Listed below are the calculated volume per atom and maximum atomic spin moment of 9 crystals that contain indium. All values come from PBE calculations carried out in SIESTA 5.4.2.

```
crystal     structure  volume per atom (Å³)  max. spin moment of an atom (μB)
MnInO3            R3m                 12.17                             3.697
In2Fe3           R-3m                 16.23                             2.347
In2Co3           R-3m                 15.45                             1.343
Co3InN          Pm-3m                 11.44                             0.959
InCo             R-3m                 16.25                             0.968
In3Co2Ni        P-3m1                 15.64                             0.854
InCo2Ge       Heusler                 13.98                             0.730
InCo2Ni        I4/mmm                 13.33                             1.463
InCoAu2Sn2       Immm                 20.41                             1.270
```

Within this table, the volume per atom and the maximum atomic spin moment appear to be unrelated. Although the volume per atom of In2Fe3 (16.23 Å³) is close to that of InCo (16.25 Å³), their maximum atomic spin moment differs clearly: 2.347 μB against 0.968 μB. The maximum atomic spin moment ranges from 0.730 μB for InCo2Ge to 3.697 μB for MnInO3.